### Fermi velocity and lattice parameter a of crystals of the CsCl type

For 13 crystals of the CsCl type, the Fermi velocity and lattice parameter a were calculated with MS2 in GPAW and are given in the table. Unlike the other columns, the mean atomic mass needs no calculation beyond the formula.

| crystal | mean Fermi velocity (×10⁵ m/s) | a (Å) | mean atomic mass (u) |
|---|---|---|---|
| LuAu | 7.54 | 3.48 | 185.97 |
| BaHg | 6.54 | 4.15 | 168.96 |
| AgHg | 14.32 | 3.35 | 154.23 |
| SrHg | 6.53 | 3.97 | 144.11 |
| TiAu | 3.57 | 3.24 | 122.42 |
| CaHg | 8.46 | 3.76 | 120.33 |
| CdAg | 15.50 | 3.31 | 110.14 |
| AgRu | 3.77 | 3.11 | 104.47 |
| LiAu | 11.25 | 3.07 | 101.95 |
| ZnAg | 15.09 | 3.12 | 86.62 |
| ScAg | 5.24 | 3.41 | 76.41 |
| MgPd | 5.94 | 3.15 | 65.36 |
| AlCu | 8.69 | 2.96 | 45.26 |

In this table, lattice parameter a and Fermi velocity show no clear relation.